### Values of effective hole masses obtained for crystals that contain phosphorus

For 8 crystals that contain phosphorus, the effective hole masses were calculated with r2SCAN+rVV10 using VASP, and the results are given in the following table. Before these calculations, the structures had been relaxed using rev-vdW-DF2. The mean atomic mass did not come from the calculations. It was obtained directly from the formula of each crystal.

<table>
<tr><th>crystal</th><th>structure</th><th>mean atomic mass (u)</th><th>hole mass (mₑ)</th></tr>
<tr><td>B2PN</td><td>P-6m2</td><td>16.7</td><td>0.1</td></tr>
<tr><td>AlB3P2N2</td><td>P-6m2</td><td>18.7</td><td>0.2</td></tr>
<tr><td>GaB3P2N2</td><td>P-6m2</td><td>24.0</td><td>0.2</td></tr>
<tr><td>GaB3P2N2</td><td>P3m1</td><td>24.0</td><td>1.4</td></tr>
<tr><td>Al2PN</td><td>P-6m2</td><td>24.7</td><td>1.3</td></tr>
<tr><td>CrPS4</td><td>C2/m</td><td>35.2</td><td>1.1</td></tr>
<tr><td>CrPCl</td><td>P3m1</td><td>39.5</td><td>0.9</td></tr>
<tr><td>PtSnP2Se6</td><td>C2</td><td>85.0</td><td>1.9</td></tr>
</table>

The table showed a tendency for the mean atomic mass to be higher in crystals where the effective hole mass was larger. Compared with CrPCl, GaB3P2N2 (P3m1) had a larger effective hole mass, 1.4 mₑ against 0.9 mₑ, and yet a lower mean atomic mass, 24.0 u against 39.5 u, contrary to the tendency. A mean effective hole mass of 0.5 mₑ was found for the 4 crystals that contain boron, against 1.3 mₑ for the rest.